## Mean nearest-neighbour distance, band gap and electron affinity in films with (110) faces, calculated values

LDA calculations in the unnamed plane-wave code supply the mean nearest-neighbour distance, band gap and electron affinity for the 9 films with (110) faces of this table.

| crystal | crystal structure | film | mean nearest-neighbour distance (Å) | band gap (eV) | electron affinity (eV) |
|---|---|---|---|---|---|
| InSb(110) | zinc blende | 18.2 Å | 2.7842 | 0.346 | 4.3 |
| K3Sb(110) | Fm-3m | 14.5 Å | 3.4310 | 0.380 | 2.6 |
| Ga2SbAs(110) | – | 9 Å, As at the surface | 2.4952 | 0.561 | 4.3 |
| AlAgTe2(110) | I-42d | 11.0 Å | 2.6012 | 1.361 | 4.2 |
| SiS2(110) | I-42d | 5.7 Å | 2.0379 | 2.043 | 4.7 |
| BN(110) | zinc blende | 11.5 Å | 1.5163 | 2.393 | 4.5 |
| TiO2(110) | rutile | 6.4 Å | 1.8310 | 2.406 | 5.4 |
| MgV2O6(110) | C2/m | 6.4 Å | 1.7244 | 2.641 | 5.1 |
| CaF2(110) | fluorite | 20.7 Å | 2.2783 | 5.960 | 1.1 |

CaF2(110) has the largest band gap in the table (5.960 eV). The smallest belongs to InSb(110) (0.346 eV). In most cases, a crystal with a larger band gap has a smaller mean nearest-neighbour distance. Compared with BN(110), CaF2(110) has the larger band gap (5.960 eV against 2.393 eV) and still the larger mean nearest-neighbour distance (2.2783 Å against 1.5163 Å). For the 3 crystals that contain antimony, the mean band gap comes to 0.429 eV. For the others it comes to 2.801 eV.